## Films that contain phosphorus: band gap, electron affinity and ionisation energy

The band gap, electron affinity and ionisation energy of 6 films that contain phosphorus were calculated with RPBE+D3. The program was VASP. The results are in the table. Structure relaxation was done earlier, with PBE.

```json
[
  {"crystal": "K4BeAsP(11-20)", "crystal structure": "R3m", "film": "14.2 Å", "band gap (eV)": 0.461, "electron affinity (eV)": 2.17, "ionisation energy (eV)": 2.63},
  {"crystal": "Al3In3Sb2AsP3(10-10)", "crystal structure": "P31m", "film": "6.3 Å", "band gap (eV)": 0.617, "electron affinity (eV)": 4.42, "ionisation energy (eV)": 5.04},
  {"crystal": "Al3AsP2(11-20)", "crystal structure": "P3m1", "film": "9.9 Å", "band gap (eV)": 0.977, "electron affinity (eV)": 4.51, "ionisation energy (eV)": 5.48},
  {"crystal": "Li3PSe4(100)", "crystal structure": "I-42m", "film": "8.9 Å", "band gap (eV)": 1.302, "electron affinity (eV)": 4.04, "ionisation energy (eV)": 5.35},
  {"crystal": "AlIn2As2P(010)", "crystal structure": "Cm", "film": "4.2 Å", "band gap (eV)": 1.873, "electron affinity (eV)": 3.43, "ionisation energy (eV)": 5.30},
  {"crystal": "AlInAsP(11-20)", "crystal structure": "R3m", "film": "4.1 Å", "band gap (eV)": 2.014, "electron affinity (eV)": 3.48, "ionisation energy (eV)": 5.49}
]
```

As a rule, the band gap is larger in the crystals whose ionisation energy is higher. The rule is not strict. The trend has exceptions. One is Al3AsP2(11-20). Its ionisation energy is 5.48 eV, above the 5.30 eV of AlIn2As2P(010). But its band gap, 0.977 eV, is smaller than the 1.873 eV of AlIn2As2P(010). Split the table in two. The 3 crystals that contain indium have a mean band gap of 1.501 eV. The rest have 0.913 eV. A similar ionisation energy does not mean a similar band gap. Al3AsP2(11-20) and AlInAsP(11-20) show this. Their ionisation energy values are 5.48 eV and 5.49 eV. Their band gap values are 0.977 eV and 2.014 eV. The band gap ranges from 0.461 eV for K4BeAsP(11-20) to 2.014 eV for AlInAsP(11-20).